# Computed distance to the site's neighbours and change in volume per atom of point defects in crystals that contain germanium

This table holds 6 point defects in crystals that contain germanium. Its columns give the distance to the site's neighbours and change in volume per atom. All values came from PET-OMat-S calculations in UPET 0.3.1.

```
crystal       crystal structure                      defect  mean distance to neighbours (Å)  change in volume (%)
PdPtSiGe                     Pm  Fe-doped, cell of 32 atoms                             2.65                 −1.50
Si4Ge3                      R3m                     12.5% P                             2.33                 −0.88
Mn6Ni16Ge7                Fm-3m  Si-doped, cell of 29 atoms                             2.28                 −1.04
Si3GeO8                    Cmmm   F-doped, cell of 24 atoms                             2.01                  1.58
Si3Ge3N8                     R3  Ga-doped, cell of 28 atoms                             1.95                  2.29
BaSr2MgGe2O8              P-3m1   N-doped, cell of 28 atoms                             1.79                  0.38
```

Fe-doped PdPtSiGe had the largest distance to the site's neighbours in the table, 2.65 Å. N-doped BaSr2MgGe2O8 had the smallest, 1.79 Å. We saw a tendency in the table. Where the change in volume per atom was larger, the distance to the site's neighbours was mostly smaller. An exception appeared with Si4Ge3 with 12.5% P. Its change in volume per atom of −0.88 % exceeded the −1.04 % of Si-doped Mn6Ni16Ge7. Its distance to the site's neighbours of 2.33 Å was nonetheless larger than that of Si-doped Mn6Ni16Ge7, which was 2.28 Å.